## Results for crystals that contain yttrium: band gaps

For 14 crystals that contain yttrium, I calculated the band gaps with SCAN as implemented in VASP. The results are collected in the following table. The crystal structures had been relaxed with PBEsol before these calculations. The mean atomic mass follows from the formula alone and is not a result of the calculations.

```
crystal,structure,band gap (eV),mean atomic mass (u)
YPt2Mo,Amm2,0.0,143.75
YPt2Si2,P4/nmm,0.0,107.05
YTaPt2,Amm2,0.0,165.00
YNi,Pnma,0.0,73.80
YPt,Pnma,0.0,141.99
LaYAu2Bi4,P4mm,0.0,182.21
YScAlN3,P3m1,0.7,33.81
Y2Sc4AlGaN8,Cmmm,0.8,35.40
YIn2N3,Immm,0.9,60.09
LaYTe3,P3m1,1.0,122.12
Y2WSiO8,I-4,3.2,43.14
Y2VGaO7,Cm,3.3,37.32
Y2ZrO5,C2/c,4.8,43.63
YScO3,R-3,4.9,36.37
```

As a rule, though with some exceptions, I find a lower mean atomic mass for crystals whose band gap is larger. The tendency does not hold for Y2ZrO5 and YScAlN3. The band gap of Y2ZrO5 is larger (4.8 eV, against 0.7 eV for YScAlN3). Its mean atomic mass is higher (43.63 u, against 33.81 u). Separating the 4 crystals that contain oxygen from the rest gives mean band gaps of 4.0 eV and 0.3 eV, respectively.